# Crystals of space group Pm: mean nearest-neighbour distance, formation energy and effective electron mass

The table lists mean nearest-neighbour distance, formation energy and effective electron mass for 14 crystals of space group Pm. All values were calculated with PBEsol in VASP.

```
crystal        mean nearest-neighbour distance (Å)  formation energy (eV/atom)  electron mass (mₑ)
In6AsP5                                     2.5498                       -0.20               0.032
Al3Ga2InAs6                                 2.4672                       -0.34               0.064
MgGaInSnN4                                  2.0193                       -0.36               0.087
Mg2Zn2CdTe5                                 2.6926                       -0.54               0.112
MgZn3Se4                                    2.4543                       -0.79               0.114
Zn3Cd2HgS6                                  2.3832                       -0.63               0.118
MgZn2CdO4                                   1.9923                       -1.66               0.159
NaLaZn2Cd2P4                                2.5792                       -0.51               0.265
Cs2Mg2I3Br2Cl                               2.9109                       -1.67               0.290
ZrHfTi2S8                                   2.4646                       -1.41               0.395
Si2GeN4                                     1.7491                       -0.89               0.415
K8SiSn3O12                                  2.1500                       -1.82               0.438
Lu3YS3O3                                    2.3258                       -2.80               0.699
Ba2Sc4ZrHfO12                               2.1268                       -3.40               1.380
```

The formation energy and the effective electron mass tend to move in opposite directions. Crystals with a higher formation energy mostly have a smaller effective electron mass. NaLaZn2Cd2P4 goes against this trend. Its formation energy is higher than that of MgZn3Se4, -0.51 eV/atom against -0.79 eV/atom. Yet its effective electron mass is larger, 0.265 mₑ against 0.114 mₑ.